**Results for crystals of four elements: maximum atomic spin moment and Fermi velocity**

This table contains 10 crystals of four elements. Their maximum atomic spin moment and Fermi velocity were not taken from experiment but calculated with r2SCAN in GPAW. Relaxed structures from PBE served as input for the calculations reported here.

| crystal | structure | max. spin moment of an atom (μB) | mean Fermi velocity (×10⁵ m/s) |
|---|---|---|---|
| CoCuRePb | F-43m | 1.536 | 4.276 |
| AlCoNiRu | F-43m | 1.608 | 2.502 |
| TiTaCoRu | P4mm | 1.609 | 3.531 |
| AlCoNiIr | F-43m | 1.681 | 3.822 |
| AlCoAgIr | F-43m | 1.719 | 5.640 |
| FeCoAgPb | F-43m | 3.115 | 2.766 |
| AlFeNiPt | F-43m | 3.174 | 3.502 |
| AlFeNiRu | F-43m | 3.184 | 3.154 |
| AlFeAsN | P3m1 | 3.641 | 4.109 |
| MnCoCuPb | F-43m | 3.779 | 4.527 |

The Fermi velocity ranges from 2.502 ×10⁵ m/s for AlCoNiRu to 5.640 ×10⁵ m/s for AlCoAgIr. The maximum atomic spin moment and the Fermi velocity appear to be unrelated for the crystals listed here.